Results for crystals of two elements: shortest interatomic distance and minimum direct gap

Using the unnamed code at the PBE+D3(BJ) level, we obtain the shortest interatomic distance and minimum direct gap of 12 crystals of two elements, listed in the table. The formula fixes the mean atomic mass, so this column is not a calculated result.

| crystal | shortest distance (Å) | minimum direct gap (eV) | mean atomic mass (u) |
|---|---|---|---|
| BN (P6_3/mmc) | 1.447 | 4.64 | 12.4 |
| ZnF2 (CdCl2 type) | 2.074 | 4.04 | 34.5 |
| MgH2 (CdCl2 type) | 1.959 | 3.64 | 8.8 |
| BeI2 (CdI2 type) | 2.658 | 2.99 | 87.6 |
| AgI (rock salt) | 3.016 | 2.52 | 117.4 |
| PbI2 (2H-MoS2 type) | 3.261 | 2.33 | 153.7 |
| LaI3 (Cmcm) | 3.181 | 2.00 | 129.9 |
| HfS3 (P2_1/m) | 2.096 | 1.15 | 68.7 |
| MoTe2 (2H-MoS2 type) | 2.716 | 1.03 | 117.0 |
| SnS (Cmcm) | 2.599 | 0.61 | 75.4 |
| HgI2 (2H-MoS2 type) | 3.073 | 0.45 | 151.5 |
| Bi2Te3 (tetradymite) | 3.068 | 0.27 | 160.2 |

Sorting by minimum direct gap, we find that the mean atomic mass mostly falls as the minimum direct gap rises. PbI2 departs from this tendency. Its minimum direct gap is larger than that of SnS (2.33 eV against 0.61 eV), but its mean atomic mass is higher (153.7 u against 75.4 u). The minimum direct gap is largest for BN, at 4.64 eV, and smallest for Bi2Te3, at 0.27 eV.